## Worked example: band gaps of crystals that contain indium

Consider the following 10 crystals that contain indium. Their band gaps were calculated using VASP at the optB88-vdW level, and the results are given in the table. The crystal structures had been relaxed beforehand with PBEsol. The mean atomic mass column is obtained from the formula alone, not from the computed results.

```
crystal           mean atomic mass (u)  band gap (eV)
GaInSb2 (R3m)                   107.02          0.000
InSn (I-4m2)                    116.76          0.000
GaInAs2 (R3m)                    83.60          0.000
Ga3In3SbAs5 (Cm)                 87.50          0.000
In5Bi2P3 (I-4m2)                108.50          0.000
Al2In3SbAs4 (Cm)                 81.99          0.276
YSc2In3N6 (P4mm)                 50.61          0.630
ScInN2 (P3m1)                    46.95          1.510
YScAl2In2N6 (Pm)                 41.79          1.672
YAl3Ga3InN8 (Pm)                 37.87          1.972
```

Averaged over the 4 crystals that contain nitrogen, the band gap comes to 1.446 eV, compared with 0.046 eV for the rest. The band gap and the mean atomic mass broadly move in opposite directions: the crystals with a larger band gap are, for the most part, those with a lower mean atomic mass.